### Calculated distance to the site's neighbours and change in volume per atom of point defects in crystals that contain zinc

The distance to the site's neighbours and change in volume per atom shown here for 15 point defects in crystals that contain zinc were not measured but calculated, with PBE as implemented in VASP.

```
crystal     crystal structure                                           defect  mean distance to neighbours (Å)  change in volume (%)
ZnTe                    I-4m2  25% Cl, +1.2% biaxial strain in the (001) plane                             2.68                  0.12
MgZn2Cd2O5                R3m                       Ga-doped, cell of 30 atoms                             1.90                 -1.58
ZnO                    P6_3mc                                           25% Cu                             1.99                 -1.34
Zn3HgSe2S2                 Cm                                         8.33% Al                             2.36                  1.15
ZnSiN2                 Pna2_1                       Al-doped, cell of 32 atoms                             1.87                  1.26
ZnHgSe2                   R3m                       Ga-doped, cell of 28 atoms                             2.48                 -1.17
ZnCdO2                   P3m1                       Fe-doped, cell of 36 atoms                             1.96                  0.32
ZnS                    P6_3mc                                           25% In                             2.68                 10.69
MgZnO2                  P-4m2  12.5% In, +2% biaxial strain in the (001) plane                             2.13                  2.49
ZnGeSeC                   R3m                       Br-doped, cell of 28 atoms                             2.60                  1.57
MgZn3S4                  Pmm2   6.25% P, +3% biaxial strain in the (001) plane                             2.43                  0.32
Mg3Zn4CdS8                 Pm                                         12.5% Al                             2.32                  0.95
ZnAlInS4                  R3m                       Sn-doped, cell of 28 atoms                             2.74                  0.76
MgZn3O4                  P3m1                                         16.7% Al                             1.88                  2.18
Zn3TeSeS                 P3m1                        P-doped, cell of 24 atoms                             2.31                 -1.29
```

The largest distance to the site's neighbours in the table was found for Sn-doped ZnAlInS4 (2.74 Å), the smallest for Al-doped ZnSiN2 (1.87 Å). The values in the table gave no indication that the distance to the site's neighbours depended on the change in volume per atom in a systematic way. The 5 crystals that contain oxygen had a mean distance to the site's neighbours of 1.97 Å, against 2.45 Å for the others.